Computed volume per atom and net spin moment per atom outside the frozen 4f shells across crystals that contain aluminium

The table below lists the volume per atom and net spin moment per atom outside the frozen 4f shells of 6 crystals that contain aluminium, calculated with PBE+U in VASP 6.6.1. Mean atomic masses were derived from the formulas, not obtained from the calculations.

| crystal | structure | volume per atom (Å³) | mean atomic mass (u) | net moment per atom, without frozen 4f (μB) |
|---|---|---|---|---|
| SmGd3Al4O12 | Pm | 10.70 | 46 | 1.1 |
| SmEu2Al11 | Immm | 20.63 | 54 | 0.0 |
| PrEu2Zn2Al10 | Imm2 | 20.78 | 56 | 0.9 |
| GdHo2AlO6 | Cmc2_1 | 13.38 | 61 | 0.7 |
| Eu2Er4Al2Si7 | C2/m | 20.73 | 82 | 1.0 |
| GdEr2Al2 | Pnnm | 25.67 | 109 | 0.0 |

The largest volume per atom in the table belongs to GdEr2Al2 (25.67 Å³), the smallest to SmGd3Al4O12 (10.70 Å³). As a general tendency, a larger volume per atom goes with a higher mean atomic mass in this table. Compare SmEu2Al11 with GdHo2AlO6. The volume per atom of SmEu2Al11 is larger (20.63 Å³ against 13.38 Å³), yet its mean atomic mass (54 u) is lower than that of GdHo2AlO6 (61 u). SmEu2Al11 and Eu2Er4Al2Si7 have nearly the same volume per atom (20.63 Å³ and 20.73 Å³) but clearly different mean atomic masses (54 u and 82 u).